Listed below are 8 fluorine-doped crystals together with their distance to the site's neighbours and substitution energy, as calculated with LDA using Quantum ESPRESSO.

| crystal | crystal structure | defect | mean distance to neighbours (Å) | substitution energy (eV) |
|---|---|---|---|---|
| Cu2O | Pn-3m | F-doped, cell of 24 atoms | 1.95 | 1.737 |
| WO3 | P4/nmm | F-doped, −0.8% biaxial strain in the (001) plane, cell of 32 atoms | 1.97 | −0.981 |
| YB4 | P4/mbm | F-doped, cell of 40 atoms | 2.07 | 1.400 |
| NbAlO4 | Cmmm | F-doped, cell of 24 atoms | 2.12 | −0.196 |
| SrNbO3 | P4/mbm | F-doped, cell of 30 atoms | 2.13 | 1.145 |
| HfSn3O8 | C2/m | F-doped, cell of 24 atoms | 2.17 | 0.844 |
| Na4Br2O | I4/mmm | F-doped, cell of 35 atoms | 2.32 | −0.589 |
| Zr3HfO8 | Pmm2 | F-doped, cell of 24 atoms | 2.41 | 1.545 |

The values in the table reveal no clear connection between distance to the site's neighbours and substitution energy.

The defects are neutral, and their energies refer to atoms exchanged with the pure elements.